This table holds calculated values of mean nearest-neighbour distance and surface energy for 10 films with (001) faces. The calculations used PET-OMat-S and were run in UPET.

| crystal | crystal structure | film | mean nearest-neighbour distance (Å) | surface energy (J/m²) |
|---|---|---|---|---|
| ZnWO4(001) | P2/c | 10.0 Å | 1.880 | 1.036 |
| GaN(001) | rock salt | 6.4 Å | 2.104 | 0.793 |
| FePtSi2(001) | P2_1 | 9.3 Å | 2.308 | 1.352 |
| FeSi(001) | P2_13 | 6.7 Å | 2.308 | 2.204 |
| NiSi(001) | Pmmn | 18.7 Å | 2.355 | 1.902 |
| CoNiSiGe(001) | P2_1 | 4.5 Å | 2.366 | 0.935 |
| Co5Pt(001) | P2/m | 18.4 Å | 2.482 | 2.274 |
| CoNiPt(001) | P2/m | 19.2 Å | 2.539 | 1.421 |
| Mo3Si4Ge2(001) | C2/m | 18.6 Å | 2.595 | 1.653 |
| PbS(001) | rock salt | 8.8 Å | 2.903 | 0.240 |

In these data, the mean nearest-neighbour distance does not follow the surface energy in any clear way. The mean nearest-neighbour distance spans from 1.880 Å for ZnWO4(001) to 2.903 Å for PbS(001).